Using PET-OMat-S within UPET 0.3.1, we calculated the outward shift of the neighbours and maximum shift of a host atom of 10 point defects in crystals that contain iron. The results are collected in the table.

```
crystal	crystal structure	defect	mean outward shift of neighbours (Å)	max. shift of a host atom (Å)
Ti2FeCuO6	R3	Cu vacancy, cell of 39 atoms	0.085	0.178
V2MnFe	P4/mmm	V vacancy, cell of 31 atoms	0.013	0.091
Fe3Ni5Pt4	Cmmm	Fe-on-Ni antisite (next to 4 Fe, 6 Ni and 2 Pt), cell of 24 atoms	0.003	0.010
MgFeF4	Cmmm	Mg vacancy, cell of 23 atoms	0.220	0.280
FeCoNi	I4mm	Co vacancy, cell of 26 atoms	-0.011	0.026
FeSbO4	Cmmm	Sb vacancy, cell of 23 atoms	0.154	0.168
Fe7Ni	Cmmm	Fe vacancy (site 4 of 4), cell of 31 atoms	-0.053	0.062
TiFe2Sn	Heusler	Sn-on-Ti antisite, cell of 32 atoms	0.013	0.048
Fe3P	I-4	Fe-on-P antisite, cell of 32 atoms	0.022	0.064
FeTe2	Pnnm	Fe vacancy, cell of 23 atoms	0.024	0.047
```

Crystals with a larger maximum shift of a host atom tend to have a larger outward shift of the neighbours. One departure from the trend concerns the V vacancy in V2MnFe and the Fe vacancy in FeTe2: the maximum shift of a host atom of the V vacancy in V2MnFe is larger (0.091 Å versus 0.047 Å), yet its outward shift of the neighbours (0.013 Å) is smaller than that of the Fe vacancy in FeTe2 (0.024 Å). The mean maximum shift of a host atom is 0.033 Å for the 3 crystals that contain nickel and 0.125 Å for all others. Of all entries, the Mg vacancy in MgFeF4 shows the largest maximum shift of a host atom, 0.280 Å, whereas the maximum shift of a host atom of the Fe-on-Ni antisite in Fe3Ni5Pt4, 0.010 Å, is the smallest.